This table holds calculated density of states near the Fermi level and degree of spin polarisation near the Fermi level for 14 crystals that contain oxygen. The calculations used rSCAN and were run in VASP. The geometries used here come from a prior r2SCAN relaxation.

```
crystal                    DOS within 0.2 eV of the Fermi level (states/eV per atom)  degree of spin polarisation (%)
LaCoO3 (cubic perovskite)                                                      0.833                            80.80
In2CuGeO6 (P-6m2)                                                              0.081                            46.91
SrCrInO4 (I4mm)                                                                0.105                            99.68
CdCoO2 (P4/mmm)                                                                0.249                            92.12
CrO2 (P4_2/mnm)                                                                0.171                           100.00
Sr2ZrRuO6 (P4/mmm)                                                             0.203                            86.70
Ba2TaRuO6 (P4/mmm)                                                             0.205                            78.12
SrRuO3 (cubic perovskite)                                                      0.236                            62.58
Fe3SeO6 (R3)                                                                   0.871                            12.41
Fe3TeO6 (R3)                                                                   0.791                            12.80
Ba2NbRuO6 (P4/mmm)                                                             0.198                            71.16
AlRuBi2O6 (R-3)                                                                0.418                            99.87
BaY2FeO6 (R-3)                                                                 0.467                           100.00
VO2 (P4_2/mnm)                                                                 0.459                           100.00
```

We find no clear trend of the degree of spin polarisation near the Fermi level with the density of states near the Fermi level in this set. Splitting the table, the 3 crystals that contain iron average 0.710 states/eV per atom in density of states near the Fermi level. The others average 0.287 states/eV per atom.